Crystals of space group C2/c: band gap on the k-point mesh and net spin moment per atom

For 16 crystals of space group C2/c, the band gap on the k-point mesh and net spin moment per atom were calculated with PBE+U using VASP, and the results are collected in the following table. Gaps under 0.1 eV are given as zero.

```
crystal	gap on the k-point mesh (eV)	net moment per atom (μB)
Gd3Si2ClO8	5.2	1.50
SrNiSi2O6	4.5	0.20
TlFeNiF6	3.4	0.00
BaGdBr5	3.0	1.00
Li6Mn2CoO6	2.1	0.00
Ba3VAlO6	1.8	0.18
Ca3LaVO6	1.8	0.18
Mn2FeF9	1.7	1.08
Fe2AsO5	1.7	0.00
MnPdP2O7	1.4	0.46
MnBiO2F2	1.0	0.67
NbNiO2F2	0.7	0.17
Sr3MnRhO6	0.4	0.00
Ba3CoRuO6	0.3	0.46
YVRu2O7	0.0	0.00
LiCrCu2F7	0.0	0.36
```

Knowing the net spin moment per atom of a crystal in this table does not allow a reliable guess at its band gap on the k-point mesh.